### Calculated mean nearest-neighbour distance, density of states near the Fermi level and surface energy of films that contain tantalum

We calculated the mean nearest-neighbour distance, density of states near the Fermi level and surface energy of 8 films that contain tantalum with PBEsol as implemented in VASP, and the values are collected in the table.

\begin{tabular}{lrrrrr}
\hline
crystal & crystal structure & film & mean nearest-neighbour distance (Å) & DOS within 0.2 eV of the Fermi level (states/eV per atom) & surface energy (J/m²) \\
\hline
TaW2(001) & Fmmm & 13.5 Å & 2.712 & 0.61 & 3.5 \\
TaW(100) & Cmmm & 11.2 Å & 2.696 & 1.09 & 3.8 \\
TaNb(100) & P2\_1/m & 8.4 Å & 2.694 & 1.26 & 2.8 \\
TaWMo3(010) & Cm & 6.7 Å & 2.662 & 0.97 & 3.3 \\
TaCo2Mo(110) & Pmmm & 4.3 Å & 2.484 & 1.37 & 2.7 \\
TaReTe2S2(110) & Imm2 & 5.1 Å & 2.455 & 0.78 & 0.6 \\
TiTaCo2Si2(100) & Pmn2\_1 & 7.3 Å & 2.328 & 1.08 & 3.2 \\
TaWN2(11-20) & P-6m2 & 5.8 Å & 2.082 & 0.53 & 2.5 \\
\hline
\end{tabular}

The largest mean nearest-neighbour distance in the set belonged to TaW2(001), at 2.712 Å, while TaWN2(11-20) had the smallest mean nearest-neighbour distance, at 2.082 Å. The surface energy tended to be higher where the mean nearest-neighbour distance was larger, with some exceptions. Compared with TiTaCo2Si2(100), TaCo2Mo(110) had a larger mean nearest-neighbour distance (2.484 Å against 2.328 Å) but a lower surface energy (2.7 J/m² against 3.2 J/m²), contrary to the trend.